# Crystals that contain lutetium: band gaps

Calculated band gaps for 11 crystals that contain lutetium. Method r2SCAN+D3(BJ), program VASP. Before the runs, all structures had been relaxed with r2SCAN. Mean atomic mass: taken from the formula, not computed.

```
crystal             band gap (eV)  mean atomic mass (u)
LuPb2AsO6 (P4/mmm)          0.000                  76.0
LuAuSeS (I4_1md)            0.000                 120.7
LuCdCuAs2 (P3m1)            0.186                 100.2
LuZnCuAs2 (P3m1)            0.262                  90.7
LuMgCuAs2 (P3m1)            0.523                  82.5
LuAgSeS (I4_1md)            1.233                  98.5
LaLuSe3 (C2/m)              1.259                 110.2
LaLuS3 (C2/m)               2.243                  82.0
LuInO3 (R-3)                3.282                  67.6
LaLuO3 (C2/m)               4.274                  72.4
LuBO3 (R-3c)                5.716                  46.8
```

Band gap along the group: LaLuO3 4.274 eV, LaLuS3 2.243 eV, LaLuSe3 1.259 eV. Falling at every step. Crystals with a larger band gap mostly have a lower mean atomic mass. Exception: LaLuSe3 has the larger band gap (1.259 eV vs 0.000 eV for LuPb2AsO6), but its mean atomic mass is higher (110.2 u vs 76.0 u). Crystals that contain oxygen: 4, mean band gap 3.318 eV. All others: mean 0.815 eV.